Crystals of space group P4/mmm that contain oxygen: density of states near the Fermi level and maximum atomic spin moment

For this table we took 11 crystals of space group P4/mmm that contain oxygen and ran PBE calculations in FLEUR to get their density of states near the Fermi level and maximum atomic spin moment. These calculations could not show whether every one of these crystals can actually be made. Some exist only on paper.

| crystal | DOS within 0.2 eV of the Fermi level (states/eV per atom) | max. spin moment of an atom (μB) |
|---|---|---|
| TiNbPb2O6 | 0.3 | 0.00 |
| Sr2Ni2O5 | 0.9 | 1.19 |
| La2TiFeO6 | 0.3 | 2.75 |
| SrRuNO2 | 0.6 | 0.34 |
| Ca2TaFeO6 | 0.3 | 3.10 |
| SrFeNO2 | 0.4 | 2.04 |
| Y2NiSiO6 | 0.1 | 0.47 |
| Ba2HfVO6 | 0.3 | 0.88 |
| Sr2HfRuO6 | 0.2 | 1.26 |
| SrFeCO2 | 0.3 | 2.11 |
| AlRuBi2O6 | 0.3 | 0.67 |

Here density of states near the Fermi level did not follow maximum atomic spin moment in either direction in any clear way.